## Films with (111) faces: calculated surface energy and mean nearest-neighbour distance

The table below lists the surface energy and mean nearest-neighbour distance of 16 films with (111) faces, all calculated with MEAM in LAMMPS 22 Jul 2025.

```
crystal     crystal structure    film  surface energy (J/m²)  mean nearest-neighbour distance (Å)
Ir(111)                   fcc  11.1 Å                    2.8                                2.715
Cu3Pd(111)         Cu3Au type   4.2 Å                    1.3                                2.461
Pd(111)                   fcc   4.5 Å                    1.4                                2.722
FeNi3(111)         Cu3Au type   6.1 Å                    1.9                                2.483
Pt(111)                   fcc   6.9 Å                    1.7                                2.770
MnNi3(111)         Cu3Au type   4.1 Å                    1.6                                2.466
Rh(111)                   fcc  15.3 Å                    2.6                                2.687
Cu(111)                   fcc  16.5 Å                    1.2                                2.532
Ni(111)                   fcc  10.0 Å                    1.6                                2.471
AlFe3(111)         Cu3Au type   6.2 Å                    1.9                                2.543
Co(111)                 Fd-3m  13.2 Å                    1.9                                2.391
VPt3(111)          Cu3Au type   6.7 Å                    2.1                                2.689
TiCo3(111)         Cu3Au type   8.2 Å                    2.3                                2.459
Al(111)                   fcc  21.0 Å                    0.6                                2.860
W(111)                    bcc  14.6 Å                    4.0                                2.661
TiPd3(111)         Cu3Au type   6.7 Å                    2.0                                2.756
```

Comparing the surface energy with the mean nearest-neighbour distance gave no clear pattern for the crystals in the table. W(111) gave the highest surface energy of all the crystals listed (4.0 J/m²), and Al(111) gave the lowest surface energy (0.6 J/m²).